Transverse speed of sound, elastic constant C13 and volume per atom of crystals that contain oxygen: calculated values

Below are the transverse speed of sound, elastic constant C13 and volume per atom of 8 crystals that contain oxygen, all calculated with SevenNet-0 using SevenNet.

| crystal | transverse speed of sound (km/s) | C13 (GPa) | volume per atom (Å³) |
|---|---|---|---|
| HfSiO4 (I4_1/amd) | 3.8 | 138.29 | 11.0 |
| ZrHfGe2O8 (I-4) | 3.4 | 134.18 | 10.7 |
| Zn4CdO5 (I-4m2) | 2.3 | 112.64 | 13.2 |
| MnNiO3 (R-3) | 3.4 | 101.10 | 9.9 |
| LuAl2GaO6 (R3) | 3.6 | 98.96 | 10.2 |
| CdPbO3 (R-3) | 2.0 | 72.15 | 14.7 |
| Ba2ZrPbO6 (P4/mmm) | 3.1 | 63.73 | 15.9 |
| ZnAgSbO4 (I-4) | 1.6 | 34.98 | 17.1 |

Crystals with a higher transverse speed of sound mostly have a higher elastic constant C13 as well. LuAl2GaO6 does not follow this: its transverse speed of sound is higher than that of Zn4CdO5 (3.6 km/s against 2.3 km/s), yet its elastic constant C13 is lower (98.96 GPa against 112.64 GPa). In this set, HfSiO4 has the highest elastic constant C13 and ZnAgSbO4 the lowest elastic constant C13, with values of 138.29 GPa and 34.98 GPa.